This entry holds the elastic constant C33 and Young's modulus of 10 crystals that contain tellurium, as calculated with r2SCAN in VASP 6.6.1.

```
crystal            C33 (GPa)  Young's modulus (GPa)
Cd2TeSe (P3m1)          74.7                  38.30
Ge2TeS (P4/mmm)        169.5                 106.48
InBiTe2 (R-3m)          42.3                  55.53
BeTeO4 (I-4)            46.0                  43.13
MgCd2Te3 (P6_3mc)       67.7                  36.48
MgHg2Te2S (P3m1)        72.0                  35.92
GaHgSbTe (R3m)          93.8                  57.50
LaTlTe2 (R-3m)          45.5                  43.48
CdHg2Te2Se (P3m1)       68.9                  36.26
MgCdTe2 (P-3m1)         95.3                  34.50
```

Young's modulus and elastic constant C33 do not appear to be connected in any clear way here. The highest Young's modulus in the table belongs to Ge2TeS (106.48 GPa), the lowest to MgCdTe2 (34.50 GPa). The mean Young's modulus is 36.38 GPa for the 4 crystals that contain cadmium and 57.01 GPa for the rest.